For 6 films that contain silicon, the minimum direct gap and electron affinity were calculated with rev-vdW-DF2 in VASP. The results are listed in the table below. The structures used here come from an earlier relaxation with PBEsol.

| crystal | crystal structure | film | minimum direct gap (eV) | electron affinity (eV) |
|---|---|---|---|---|
| LiSiNO(100) | Pca2_1 | 13.0 Å | 3.7 | 2.633 |
| SiC(10-10) | P6_3mc | 8.0 Å, H-capped | 2.8 | 2.455 |
| Si3Ge(11-20) | R3m | 7.8 Å, H-capped | 1.2 | 3.640 |
| Si2GeN4(010) | P2_1/m | 7.4 Å | 1.0 | 5.007 |
| Si2GeC(11-20) | P3m1 | 3.5 Å | 0.3 | 4.581 |
| SnGeSiC(11-20) | P3m1 | 7.4 Å | 0.3 | 4.468 |

As a rule, a larger electron affinity goes with a smaller minimum direct gap, though not in every case. Si2GeN4(010) and SnGeSiC(11-20) run against this tendency. Although the electron affinity of Si2GeN4(010) is larger, 5.007 eV as against 4.468 eV, its minimum direct gap (1.0 eV) is larger than that of SnGeSiC(11-20) (0.3 eV). The electron affinity ranges from 2.455 eV for SiC(10-10) to 5.007 eV for Si2GeN4(010).